The table below lists the formation energy, Poisson's ratio, transverse speed of sound and density of states near the Fermi level of 18 crystals that contain platinum, as calculated with PBE in the unnamed code.

| crystal | formation energy (eV/atom) | Poisson's ratio | transverse speed of sound (km/s) | DOS within 0.2 eV of the Fermi level (states/eV per atom) |
|---|---|---|---|---|
| Pt2SiGe (P4/mmm) | -0.1510 | 0.46 | 1.1 | 0.45 |
| LaZnPt2 (P4/mmm) | -0.7034 | 0.39 | 1.4 | 0.40 |
| TiPtSi2 (Pmc2_1) | -0.5074 | 0.38 | 2.1 | 0.44 |
| Pd4Pt2Si2Ge (Amm2) | -0.5980 | 0.38 | 1.9 | 0.22 |
| AuPtSn2 (P-3m1) | -0.3635 | 0.38 | 1.5 | 0.47 |
| Al2Cu2Pt (C2/m) | -0.5008 | 0.37 | 2.1 | 0.30 |
| ZnAgPt2 (P4/mmm) | -0.2835 | 0.36 | 1.8 | 0.34 |
| PdPtSn2 (P-3m1) | -0.5420 | 0.36 | 1.8 | 0.44 |
| PtRhPb4 (I422) | -0.0991 | 0.36 | 1.3 | 0.57 |
| AlInPt5 (P4/mmm) | -0.4686 | 0.36 | 1.9 | 0.65 |
| InPt5Pb (P4/mmm) | -0.1926 | 0.35 | 1.7 | 0.46 |
| CuPtSn2 (P-3m1) | -0.3152 | 0.35 | 1.8 | 0.39 |
| HfPtBi (I4mm) | -0.5004 | 0.34 | 1.5 | 0.46 |
| TiAl2Pt (Heusler) | -0.6165 | 0.33 | 2.6 | 0.68 |
| LiZnPt2 (P4/mmm) | -0.5538 | 0.32 | 2.0 | 0.25 |
| Y2ZnPt (P4/mmm) | -0.7990 | 0.30 | 2.1 | 0.60 |
| Al3NiPt (P3m1) | -0.7933 | 0.27 | 3.3 | 0.22 |
| Al3CuPt (P3m1) | -0.6019 | 0.26 | 3.1 | 0.20 |

The transverse speed of sound ranges from 1.1 km/s for Pt2SiGe to 3.3 km/s for Al3NiPt. As a rule, though not always, the crystals whose formation energy is higher are those whose transverse speed of sound is lower. Not every pair fits, however. For AlInPt5 and LaZnPt2 the formation energy is -0.4686 eV/atom and -0.7034 eV/atom, and the transverse speed of sound is 1.9 km/s and 1.4 km/s, so the higher formation energy here goes with the higher transverse speed of sound. With a formation energy of -0.5980 eV/atom, Pd4Pt2Si2Ge is very close to Al3CuPt, at -0.6019 eV/atom. The transverse speed of sound is another matter: 1.9 km/s for Pd4Pt2Si2Ge, 3.1 km/s for Al3CuPt.